### Lattice parameter a, maximum zone-centre phonon frequency without LO shift and Fermi velocity for crystals of space group P4/mmm that contain sulfur

This table holds lattice parameter a, maximum zone-centre phonon frequency without LO shift and Fermi velocity of 7 crystals of space group P4/mmm that contain sulfur, all worked out by calculation in the unnamed code with PBE.

```json
[
  {"crystal": "Eu2TeS", "a (Å)": 4.409, "max. phonon at Γ, no LO shift (cm⁻¹)": 151.6, "mean Fermi velocity (×10⁵ m/s)": 1.3},
  {"crystal": "Hg2TeS", "a (Å)": 4.159, "max. phonon at Γ, no LO shift (cm⁻¹)": 153.3, "mean Fermi velocity (×10⁵ m/s)": 6.3},
  {"crystal": "Cd2TeS", "a (Å)": 4.130, "max. phonon at Γ, no LO shift (cm⁻¹)": 155.3, "mean Fermi velocity (×10⁵ m/s)": 4.9},
  {"crystal": "CdHgS2", "a (Å)": 3.913, "max. phonon at Γ, no LO shift (cm⁻¹)": 236.5, "mean Fermi velocity (×10⁵ m/s)": 4.9},
  {"crystal": "MgHgS2", "a (Å)": 3.836, "max. phonon at Γ, no LO shift (cm⁻¹)": 253.2, "mean Fermi velocity (×10⁵ m/s)": 5.3},
  {"crystal": "ZnHgS2", "a (Å)": 3.813, "max. phonon at Γ, no LO shift (cm⁻¹)": 279.4, "mean Fermi velocity (×10⁵ m/s)": 6.3},
  {"crystal": "BeHgS2", "a (Å)": 3.728, "max. phonon at Γ, no LO shift (cm⁻¹)": 335.4, "mean Fermi velocity (×10⁵ m/s)": 6.8}
]
```

- At the top of the range in maximum zone-centre phonon frequency without LO shift stands BeHgS2, with 335.4 cm⁻¹. At the bottom stands Eu2TeS, with 151.6 cm⁻¹.
- The order by maximum zone-centre phonon frequency without LO shift is the exact reverse of the order by lattice parameter a, without exception.
- Mean maximum zone-centre phonon frequency without LO shift: 153.4 cm⁻¹ for the 3 crystals that contain tellurium, 276.1 cm⁻¹ for the rest.